Listed here are 10 point defects in crystals that contain aluminium with their distance to the site's neighbours and change in volume per atom, as calculated with MS2 in VASP 6.6.1.

| crystal | crystal structure | defect | mean distance to neighbours (Å) | change in volume (%) |
|---|---|---|---|---|
| BaAl9Fe2 | P6/mmm | 25% Cu | 2.521 | 0.692 |
| YAl3N4 | Cm | 12.5% C | 2.001 | 1.741 |
| ScAlN2 | Cm | 16.7% Sr | 2.430 | 4.360 |
| Al3Ir | P6_3/mmc | 16.7% Ga | 2.754 | 0.004 |
| AlGaPN | P3m1 | 25% Pb | 2.444 | 7.700 |
| Al4Ni3Cu | R-3m | 25% Ga | 2.654 | 0.132 |
| AlGa3In2N6 | P3m1 | 16.7% Ge | 2.469 | 12.700 |
| Ti2Al3Ru | I-4m2 | 16.7% Ge | 2.875 | -0.316 |
| ZrAlCu | Imma | 25% Hf | 3.031 | -0.794 |
| AlCuPt2 | P4/mmm | 25% Sn | 2.744 | 3.205 |

I find the largest change in volume per atom for AlGa3In2N6 with 16.7% Ge and the smallest for ZrAlCu with 25% Hf, at 12.700 % and -0.794 % respectively. I see a general tendency for the distance to the site's neighbours to be smaller in crystals whose change in volume per atom is larger.

AlGa3In2N6 with 16.7% Ge has a larger change in volume per atom than YAl3N4 with 12.5% C (12.700 % against 1.741 %), yet its distance to the site's neighbours is larger: 2.469 Å against 2.001 Å. Taking only the 4 crystals that contain nitrogen, I get a mean change in volume per atom of 6.625 %. For the rest the mean is 0.487 %.